### Formation energy, band gap and mean nearest-neighbour distance of crystals that contain hafnium

This table holds calculated formation energy, band gap and mean nearest-neighbour distance for 13 crystals that contain hafnium. The calculations used rVV10 and were run in the unnamed plane-wave code. Mean atomic masses are given from the formula and are not calculation results.

```
crystal      structure  formation energy (eV/atom)  band gap (eV)  mean nearest-neighbour distance (Å)  mean atomic mass (u)
HfTi2GeO8         Pmm2                       −2.82          1.857                                 1.91                    40
HfGe3Sn2O9        P4mm                       −1.71          1.531                                 2.09                    52
Ba3HfTi2O9        Cmm2                       −3.42          2.186                                 2.13                    55
Sr2HfSnO6       P4/mmm                       −2.95          2.343                                 2.23                    57
HfCdCu2O4         P4mm                       −1.31          0.000                                 2.12                    60
HfMoS4           P-6m2                       −1.15          0.000                                 2.51                    67
HfPtS4            P2/m                       −1.00          0.680                                 2.48                    84
Zr2Hf3Se7S3       P3m1                       −1.41          0.258                                 2.67                    91
HfPtPbO4          I4mm                       −1.58          0.639                                 2.04                    92
HfTiTe2Se2        P3m1                       −0.93          0.000                                 2.72                   107
Hf4Te3Se3S2       P3m1                       −1.00          0.000                                 2.73                   116
HfWTe3S           P3m1                       −0.37          0.000                                 2.75                   130
HfPtTe4           P2/m                       −0.45          0.000                                 2.81                   147
```

Where the band gap is larger, the formation energy is mostly lower. The tendency does not hold for HfPtS4 and HfCdCu2O4. Here HfPtS4 has the larger band gap, 0.680 eV against 0.000 eV, but a higher formation energy, −1.00 eV/atom against −1.31 eV/atom. The 6 crystals that contain oxygen have a mean band gap of 1.426 eV. The others have a mean of 0.134 eV.